For 10 crystals of space group Pm-3m, the density and transverse speed of sound were calculated with PBE using Quantum ESPRESSO 7.5, and the results are collected in the table below.

| crystal | density (g/cm³) | transverse speed of sound (km/s) |
|---|---|---|
| Sc3ZrN4 | 5.0 | 5.743 |
| V4CN3 | 6.1 | 5.322 |
| HfTa3C4 | 13.9 | 4.003 |
| Hf4C3N | 12.8 | 3.865 |
| Sc3PbC | 6.2 | 3.523 |
| Li8SeO3 | 2.4 | 3.496 |
| Sr3SnO | 4.8 | 2.734 |
| Sr4Se3S | 4.2 | 2.585 |
| K4H3Br | 1.7 | 2.305 |
| CsNa3F4 | 3.1 | 2.282 |

In terms of transverse speed of sound, Sc3ZrN4 (5.743 km/s) and CsNa3F4 (2.282 km/s) mark the two ends of the range. There is a general tendency for the transverse speed of sound to be higher where the density is higher, although the pattern is not strict. An exception is Hf4C3N compared with Sc3ZrN4: although the density of Hf4C3N is higher (12.8 g/cm³ against 5.0 g/cm³), its transverse speed of sound is lower (3.865 km/s against 5.743 km/s).